Calculated distance to the site's neighbours and change in volume per atom for point defects in crystals that contain phosphorus

The table lists the distance to the site's neighbours and change in volume per atom of 10 point defects in crystals that contain phosphorus, calculated with PET-OMat-S in UPET.

```
crystal,crystal structure,defect,mean distance to neighbours (Å),change in volume (%)
Al2Ga3As3P2,Imm2,6.67% Fe,2.36,-0.33
Al4Ga2As5P,P3m1,6.25% Be,2.30,-1.17
WP2,Cmc2_1,"Te-doped, cell of 36 atoms",2.42,2.05
Al2SbP,Pmm2,"Cd-doped, cell of 24 atoms",2.63,1.57
Al4Sb3P,P-43m,"Te-doped, cell of 32 atoms",2.75,-0.01
GaIn2P3,I-4m2,"Mg-doped, −1% biaxial strain in the (001) plane, cell of 30 atoms",2.53,0.58
Al4In4Sb3AsP4,R3m,"Mg-doped, cell of 32 atoms",2.61,-0.34
CdGeP2,I-42d,"As-doped, cell of 32 atoms",2.55,0.82
CoWP,Pnma,25% V,2.75,-1.73
In7As4P3,R3,"Te-doped, cell of 28 atoms",2.91,2.15
```

Te-doped In7As4P3 has the largest distance to the site's neighbours in the table, 2.91 Å, and Al4Ga2As5P with 6.25% Be the smallest, 2.30 Å. The change in volume per atom and the distance to the site's neighbours show no clear relation in this table. A mean distance to the site's neighbours of 2.40 Å is found for the 3 crystals that contain gallium, and one of 2.66 Å for the others.